**Crystals that contain antimony: density and mean nearest-neighbour distance**

Below, 9 crystals that contain antimony are listed together with their density and mean nearest-neighbour distance. All values were computed in GPAW 26.7.0 with r2SCAN.

| crystal | density (g/cm³) | mean nearest-neighbour distance (Å) |
|---|---|---|
| Al3Sb2N (Imm2) | 4.4 | 2.173 |
| AlB3Sb4 (P-43m) | 5.5 | 2.361 |
| AlInSbP (Pmm2) | 4.5 | 2.528 |
| GaIn2SbAs2 (Cm) | 5.6 | 2.565 |
| GaAlSb2 (P3m1) | 4.9 | 2.660 |
| Ni2Pd7Sn2Sb (P-3m1) | 10.9 | 2.686 |
| AlSb (P4/mmm) | 4.9 | 2.718 |
| GaIn2Sb3 (I-4m2) | 5.6 | 2.752 |
| AgAu2Sb (Amm2) | 13.0 | 2.839 |

Density and mean nearest-neighbour distance are positively correlated in this set: crystals whose density is higher mostly have a larger mean nearest-neighbour distance. GaIn2SbAs2 and AlSb run counter to this tendency. With 5.6 g/cm³, GaIn2SbAs2 has a higher density than AlSb with 4.9 g/cm³, but a smaller mean nearest-neighbour distance: 2.565 Å compared with 2.718 Å. With 2.839 Å, AgAu2Sb has the largest mean nearest-neighbour distance of all entries, whereas the mean nearest-neighbour distance of Al3Sb2N, 2.173 Å, is the smallest.